**Electron affinity and ionisation energy in a set of sheets that contain tellurium**

For 8 sheets that contain tellurium, the electron affinity and ionisation energy were calculated with r2SCAN using GPAW 26.7.0. The results are collected in the following table. Prior to these calculations, the structures had been relaxed with r2SCAN+D3(BJ).

\begin{tabular}{lrrr}
\hline
crystal & form & electron affinity (eV) & ionisation energy (eV) \\
\hline
InTe & single layer & 3.7 & 5.673 \\
GaTe & 2 layers & 3.9 & 5.138 \\
As2Te3 & 2 layers & 4.2 & 4.832 \\
BiSbTe2Se & single layer & 4.4 & 5.287 \\
Bi2Te3 & 2 layers & 4.4 & 5.246 \\
MoTeSe & 4 layers & 4.5 & 5.109 \\
Hf2TeSeS2 & single layer & 4.8 & 5.172 \\
Sn4TeSe4S3 & single layer & 5.2 & 6.263 \\
\hline
\end{tabular}

Of all crystals listed, Sn4TeSe4S3 shows the highest ionisation energy (6.263 eV). At the other end of the range stands As2Te3, with 4.832 eV. Knowledge of the ionisation energy of a crystal in this table gives little indication of its electron affinity. The crystals GaTe and Hf2TeSeS2 have nearly the same ionisation energy (5.138 eV and 5.172 eV) but clearly different values of electron affinity (3.9 eV and 4.8 eV).